The table below lists the distance to the site's neighbours, density of states near the Fermi level and substitution energy of 14 point defects in crystals that contain hafnium, all calculated with r2SCAN in VASP.

| crystal | crystal structure | defect | mean distance to neighbours (Å) | DOS within 0.4 eV of the Fermi level (states/eV per atom) | substitution energy (eV) |
|---|---|---|---|---|---|
| Hf2SiC | Imm2 | O-doped, cell of 32 atoms | 2.15 | 0.548 | -3.387 |
| HfTiCN | P4mm | B-doped, cell of 32 atoms | 2.21 | 0.222 | 2.620 |
| ZrHfTiN3 | Imm2 | C-doped, cell of 30 atoms | 2.21 | 0.371 | 1.469 |
| HfTi2N3 | I4/mmm | O-doped, cell of 30 atoms | 2.27 | 0.379 | -1.428 |
| Zr2Hf2CN3 | R-3m | W-doped, cell of 32 atoms | 2.29 | 0.250 | 3.978 |
| Hf2NbCN2 | P3m1 | Mo-doped, cell of 24 atoms | 2.29 | 0.265 | 3.109 |
| HfTiC2 | R-3m | B-doped, cell of 28 atoms | 2.30 | 0.162 | 1.381 |
| HfTi3C3N | R3m | Na-doped, cell of 32 atoms | 2.32 | 0.160 | 4.962 |
| HfNi2Si2 | I4/mmm | Pt-doped, cell of 25 atoms | 2.36 | 0.513 | -0.047 |
| Zr3HfN4 | Cmmm | Bi-doped, cell of 32 atoms | 2.39 | 0.314 | 7.805 |
| Zr2Hf2C3N | R-3m | Pb-doped, cell of 32 atoms | 2.46 | 0.186 | 7.763 |
| HfZn2 | cubic Laves | Au-doped, cell of 24 atoms | 2.63 | 0.842 | -0.303 |
| HfTiSi3Ge | Cm | Mo-doped, cell of 24 atoms | 2.69 | 0.350 | 1.647 |
| ZrHfSi2 | Amm2 | Ge-doped, cell of 24 atoms | 2.73 | 0.303 | 0.336 |

Crystals with a higher density of states near the Fermi level mostly show a lower substitution energy, although not every pair need follow this. Compare Bi-doped Zr3HfN4 and B-doped HfTiC2. Bi-doped Zr3HfN4 has the higher density of states near the Fermi level, 0.314 states/eV per atom against 0.162 states/eV per atom, yet the substitution energy of Bi-doped Zr3HfN4, at 7.805 eV, is higher than the 1.381 eV of B-doped HfTiC2. Of all the entries, Au-doped HfZn2 reaches the highest density of states near the Fermi level (0.842 states/eV per atom), while Na-doped HfTi3C3N has the lowest density of states near the Fermi level (0.160 states/eV per atom). All defects are neutral, and their energies refer to atoms exchanged with the pure elements.